The following table holds the density of states near the Fermi level and change in volume per atom of 9 point defects in crystals that contain tungsten. The values come from calculations in VASP with LAK.

\begin{tabular}{lrrrr}
\hline
crystal & crystal structure & defect & DOS within 0.4 eV of the Fermi level (states/eV per atom) & change in volume (\%) \\
\hline
WSiGe & Cm & 11.1\% Bi & 0.2 & 3.242 \\
NbAl6W & P4/mmm & 8.33\% Zn & 0.3 & -0.323 \\
Ti4WC5 & R-3m & 20\% P & 0.3 & 9.350 \\
W & bcc & 12.5\% Nb & 0.3 & 1.375 \\
ZrWN2 & P-6m2 & As-doped, cell of 32 atoms & 0.4 & 4.810 \\
W7Mo & P-4m2 & 7.14\% Zr & 0.5 & 1.999 \\
WN & WC type & 25\% Mo & 0.5 & 0.345 \\
Re3W4 & I4mm & 25\% Ta & 0.6 & 1.748 \\
Ni3W2Si & P6\_3/mmc & 25\% Nb & 1.0 & 2.370 \\
\hline
\end{tabular}

The table shows no clear relation between the change in volume per atom and the density of states near the Fermi level.